Calculations with PBEsol+D3(BJ) in GPAW give the minimum direct gap and ionisation energy for the 10 films with (001) faces in the table below. The crystal structures used here had been relaxed beforehand with r2SCAN.

| crystal | crystal structure | film | minimum direct gap (eV) | ionisation energy (eV) |
|---|---|---|---|---|
| MgZnO2(001) | I4_1/amd | 10.6 Å | 2.84 | 4.51 |
| AlGaInN3(001) | P2_1 | 9.8 Å | 1.63 | 6.11 |
| Al2O3(001) | C2/m | 10.9 Å | 2.89 | 6.60 |
| Cs3HF2(001) | Immm | 6.4 Å | 3.08 | 3.59 |
| NaIO4(001) | I4_1/a | 11.7 Å | 2.41 | 8.18 |
| CaI2(001) | Pnnm | 9.1 Å | 3.66 | 6.07 |
| CsBaI3(001) | Pnma | 10.1 Å | 3.70 | 5.55 |
| NaMgF3(001) | Pnma | 10.7 Å | 5.99 | 7.99 |
| Na2Be2O3(001) | P2_1/c | 12.3 Å | 3.11 | 4.65 |
| LiH(001) | rock salt | 10.1 Å | 2.49 | 3.86 |

Of all the crystals in the table, NaMgF3(001) has the largest minimum direct gap, 5.99 eV, and AlGaInN3(001) the smallest, 1.63 eV. In this table, the ionisation energy and the minimum direct gap show no clear relation to each other. The ionisation energy hardly differs between AlGaInN3(001) (6.11 eV) and CaI2(001) (6.07 eV). Their minimum direct gaps, however, are quite different, 1.63 eV against 3.66 eV.